### Table of formation energy, volume per atom and minimum direct gap for crystals that contain aluminium

The table lists the formation energy, volume per atom and minimum direct gap of 19 crystals that contain aluminium, calculated with LAK in VASP.

| crystal | structure | formation energy (eV/atom) | volume per atom (Å³) | minimum direct gap (eV) |
|---|---|---|---|---|
| TaAlO4 | Cmmm | -3.236 | 10.47 | 2.49 |
| LaAlO3 | R-3c | -3.666 | 11.14 | 4.59 |
| LiAlS2 | R3m | -1.364 | 19.87 | 2.43 |
| GaAl3N4 | P-4m2 | -1.362 | 10.80 | 4.30 |
| AlInCdO4 | R3m | -2.236 | 12.61 | 1.74 |
| ScAl2N3 | P3m1 | -1.545 | 11.91 | 3.60 |
| AlP | wurtzite | -0.753 | 20.77 | 3.28 |
| AlInO3 | R3c | -2.604 | 10.37 | 3.21 |
| AlGaO3 | R3c | -2.747 | 9.21 | 4.97 |
| AlAuS2 | P-3m1 | -0.520 | 18.51 | 1.54 |
| AlCuS2 | R3m | -0.909 | 19.21 | 0.29 |
| GaAl3N4 | P-43m | -1.363 | 10.81 | 4.42 |
| MgAl2C2 | P-3m1 | -0.177 | 11.32 | 3.68 |
| Al5BAs6 | P3m1 | -0.369 | 22.07 | 0.67 |
| YScAl2O6 | P-3m1 | -3.570 | 11.24 | 5.15 |
| HfAlAu | half-Heusler | -0.512 | 20.73 | 1.20 |
| ScAl2InO6 | P-3m1 | -3.131 | 10.81 | 3.96 |
| AlGaInN3 | P3m1 | -0.710 | 12.77 | 1.42 |
| AlBSbP | P3m1 | -0.149 | 20.05 | 1.59 |

- Crystals with a larger volume per atom mostly have a higher formation energy as well.
- Compare LiAlS2 and MgAl2C2. The volume per atom is 19.87 Å³ for LiAlS2 and 11.32 Å³ for MgAl2C2, and the formation energy is -1.364 eV/atom for LiAlS2 and -0.177 eV/atom for MgAl2C2. The crystal with the larger volume per atom thus has the lower formation energy, against the tendency.
- Mean formation energy: -3.027 eV/atom for the 7 crystals that contain oxygen, -0.811 eV/atom for the rest.